# The ionisation energy, electron affinity and band gap of films with (111) faces from calculation

The table below collects the ionisation energy, electron affinity and band gap of 7 films with (111) faces, all of which were calculated at the r2SCAN level with VASP.

```
crystal     crystal structure                             film  ionisation energy (eV)  electron affinity (eV)  band gap (eV)
Ba2Si(111)       antifluorite                            9.3 Å                    2.01                     1.6            0.4
Si3H(111)                   –  9 Å, H-capped, H at the surface                    4.96                     3.6            1.3
Si(111)               diamond                  9.4 Å, H-capped                    4.97                     3.6            1.4
Mg3P2(111)              Pn-3m                            3.5 Å                    4.34                     2.6            1.7
Rb2S(111)        antifluorite                            9.0 Å                    3.00                     0.8            2.2
C(111)                diamond                 16.4 Å, H-capped                    3.46                     0.4            3.0
BaCl2(111)           fluorite                            8.5 Å                    7.41                     1.3            6.1
```

The largest band gap in the set belongs to BaCl2(111) (6.1 eV), and the smallest to Ba2Si(111) (0.4 eV). On the whole, the electron affinity and the band gap move in opposite directions: where the electron affinity is larger, the band gap is usually smaller. One pair that goes against it is Si(111) and Ba2Si(111). Although Si(111) has the larger electron affinity, 3.6 eV compared with 1.6 eV, its band gap of 1.4 eV is larger than the 0.4 eV of Ba2Si(111). A mean band gap of 1.0 eV is found for the 3 crystals that contain silicon, whereas the others reach an average of 3.2 eV.